The density, lattice parameter a and density of states near the Fermi level of crystals of space group Pmm2 that contain carbon

The 8 crystals of space group Pmm2 that contain carbon in the table below are compared by their density, lattice parameter a and density of states near the Fermi level, which were computed with Quantum ESPRESSO at the PBE level.

```
crystal   density (g/cm³)  a (Å)  DOS within 0.2 eV of the Fermi level (states/eV per atom)
RePC                9.908   2.83                                                        0.3
Nb4CN3              8.161   3.01                                                        0.4
TaCrCN             10.957   2.76                                                        0.2
SnGeSiC             5.160   3.20                                                        0.3
Nb3AlCN3            7.124   3.06                                                        0.3
NbGeSnC             5.916   3.55                                                        0.6
TaWCN              15.043   2.87                                                        0.1
TaMoCN             11.732   2.85                                                        0.1
```

At 3.55 Å, the lattice parameter a of NbGeSnC is the largest in the table, whereas TaCrCN has the smallest lattice parameter a, with 2.76 Å. The lattice parameter a and the density appear to be inversely linked, since a larger lattice parameter a generally comes with a lower density in this set. TaWCN does not follow this trend, however: its lattice parameter a is larger than that of RePC (2.87 Å against 2.83 Å), yet its density, 15.043 g/cm³, is higher than the 9.908 g/cm³ of RePC.